**Calculated gap between filled and empty levels, maximum shift of a host atom and defect formation energy for oxygen vacancies**

Each row is one of 6 oxygen vacancies. The gap between filled and empty levels, maximum shift of a host atom and defect formation energy come from calculations with PBEsol. The program was Quantum ESPRESSO.

| crystal | crystal structure | defect | gap between filled and empty levels (eV) | max. shift of a host atom (Å) | defect formation energy (eV) |
|---|---|---|---|---|---|
| Ca6SeSO4 | P-3m1 | O vacancy (site 2 of 2), cell of 35 atoms | 0.51 | 0.10 | 6.43 |
| Hf3TiO8 | P-43m | O vacancy (3-fold site), cell of 23 atoms | 0.26 | 0.11 | 6.14 |
| HfTiO4 | Pmc2_1 | O vacancy (next to 2 Ti), cell of 23 atoms | 0.35 | 0.15 | 6.04 |
| ZrHf2TiO8 | I-42m | O vacancy (4-fold site), cell of 23 atoms | 0.55 | 0.23 | 5.72 |
| LiNbO3 | R-3 | O vacancy, cell of 39 atoms | 0.90 | 0.27 | 5.67 |
| HfTi3O8 | Cmmm | O vacancy (site 1 of 3), cell of 23 atoms | 0.00 | 0.44 | 4.81 |

The gap between filled and empty levels ranges from 0.00 eV for the O vacancy in HfTi3O8 to 0.90 eV for the O vacancy in LiNbO3. Sorting by gap between filled and empty levels does not sort by defect formation energy. In this set they seem unrelated.